For 6 films with (010) faces that contain germanium, work function and density of states near the Fermi level were calculated with LDA in SIESTA 5.4.2 and are tabulated below. Structures were relaxed beforehand with r2SCAN.

| crystal | crystal structure | film | work function (eV) | DOS within 0.2 eV of the Fermi level (states/eV per atom) |
|---|---|---|---|---|
| TiPtGe2(010) | Pmc2_1 | 12.9 Å | 5.00 | 0.684 |
| NiPtSiGe(010) | P2_1/m | 7.1 Å | 4.87 | 0.522 |
| PtIrSiGe(010) | Pmn2_1 | 11.0 Å | 4.86 | 0.559 |
| ScZrGa2Ge2(010) | Amm2 | 7.7 Å | 4.09 | 0.512 |
| Ni2SiGe(010) | Pmc2_1 | 11.3 Å | 4.42 | 0.487 |
| CoPtSiGe(010) | Pmc2_1 | 6.0 Å | 4.77 | 0.560 |

The density of states near the Fermi level spans from 0.487 states/eV per atom for Ni2SiGe(010) to 0.684 states/eV per atom for TiPtGe2(010). Broadly, a crystal with a higher density of states near the Fermi level also has a larger work function. An exception: CoPtSiGe(010) has the higher density of states near the Fermi level (0.560 states/eV per atom against 0.522 states/eV per atom for NiPtSiGe(010)) but a smaller work function (4.77 eV against 4.87 eV).